Listed are 9 crystals of space group C2/m with their minimum direct gaps, as calculated with r2SCAN+rVV10 in the unnamed plane-wave code. Structures had previously been relaxed with r2SCAN. The mean atomic mass is not a calculated result but follows from the chemical formula.

| crystal | minimum direct gap (eV) | mean atomic mass (u) |
|---|---|---|
| ScIn2Cu3O6 | 1.37 | 47 |
| LuNbO4 | 4.03 | 55 |
| GaIn2Cu3O6 | 0.80 | 49 |
| Y4PIO4 | 1.10 | 58 |
| NbGaO4 | 4.30 | 38 |
| Sr2NiTeO6 | 1.65 | 46 |
| Bi4PIO4 | 0.72 | 106 |
| AlIn2Cu3O6 | 1.11 | 45 |
| MgSn2Pb3Te6 | 0.79 | 137 |

- The largest minimum direct gap, 4.30 eV, belongs to NbGaO4, the smallest, 0.72 eV, to Bi4PIO4.
- Mean atomic mass and minimum direct gap tend to move in opposite directions, a higher mean atomic mass mostly going with a smaller minimum direct gap.
- LuNbO4 departs from this: its mean atomic mass is higher than that of AlIn2Cu3O6 (55 u against 45 u), yet its minimum direct gap is larger (4.03 eV against 1.11 eV).